Calculated volume per atom, band gap on the k-point mesh, formation energy and maximum atomic spin moment for crystals that contain thallium

I ran PBE+U calculations in VASP for 14 crystals that contain thallium, and the table gives the resulting volume per atom, band gap on the k-point mesh, formation energy and maximum atomic spin moment. Gaps under 0.1 eV are given as zero.

<table>
<tr><th>crystal</th><th>structure</th><th>volume per atom (Å³)</th><th>gap on the k-point mesh (eV)</th><th>formation energy (eV/atom)</th><th>max. spin moment of an atom (μB)</th></tr>
<tr><td>Mn2Tl3F7</td><td>I4/mmm</td><td>17.49</td><td>3.20</td><td>-2.501</td><td>4.66</td></tr>
<tr><td>Tl2CoGe2O6</td><td>C222_1</td><td>16.99</td><td>2.40</td><td>-1.684</td><td>2.70</td></tr>
<tr><td>VTlPO4</td><td>C2/c</td><td>16.10</td><td>2.22</td><td>-2.295</td><td>2.70</td></tr>
<tr><td>CrTl3O3</td><td>I-43m</td><td>27.13</td><td>1.50</td><td>-1.055</td><td>2.89</td></tr>
<tr><td>MnTl2NiF7</td><td>Imma</td><td>15.95</td><td>1.44</td><td>-2.404</td><td>3.83</td></tr>
<tr><td>V2MnTl2O8</td><td>P4bm</td><td>17.74</td><td>1.11</td><td>-1.893</td><td>2.79</td></tr>
<tr><td>Mn2Tl2O3</td><td>P4_32_12</td><td>17.49</td><td>1.03</td><td>-1.352</td><td>4.51</td></tr>
<tr><td>Sr4V3TlO12</td><td>I4/mmm</td><td>12.94</td><td>1.00</td><td>-2.637</td><td>0.97</td></tr>
<tr><td>CsCrTlO3</td><td>Cmcm</td><td>20.65</td><td>0.97</td><td>-1.668</td><td>2.05</td></tr>
<tr><td>V2Tl2FeO8</td><td>P4bm</td><td>17.98</td><td>0.61</td><td>-1.811</td><td>3.68</td></tr>
<tr><td>EuTl3Sb2As</td><td>P6_3/mmc</td><td>35.20</td><td>0.00</td><td>-0.153</td><td>6.76</td></tr>
<tr><td>V4Mn3TlO12</td><td>Im-3</td><td>10.81</td><td>0.00</td><td>-2.136</td><td>4.45</td></tr>
<tr><td>TiV2TlF10</td><td>Fdd2</td><td>15.56</td><td>0.00</td><td>-3.171</td><td>2.10</td></tr>
<tr><td>SrV2TlO6</td><td>P4/mmm</td><td>11.97</td><td>0.00</td><td>-2.332</td><td>0.90</td></tr>
</table>

There was a general tendency for a larger volume per atom to go with a higher formation energy. One exception was Mn2Tl3F7: its volume per atom was larger than that of V4Mn3TlO12 (17.49 Å³ against 10.81 Å³), yet its formation energy was lower (-2.501 eV/atom against -2.136 eV/atom).

EuTl3Sb2As had the largest volume per atom in the table (35.20 Å³), and V4Mn3TlO12 had the smallest volume per atom (10.81 Å³). For the 7 crystals that contain vanadium, the volume per atom averaged 14.73 Å³, compared with 21.56 Å³ for the remaining ones.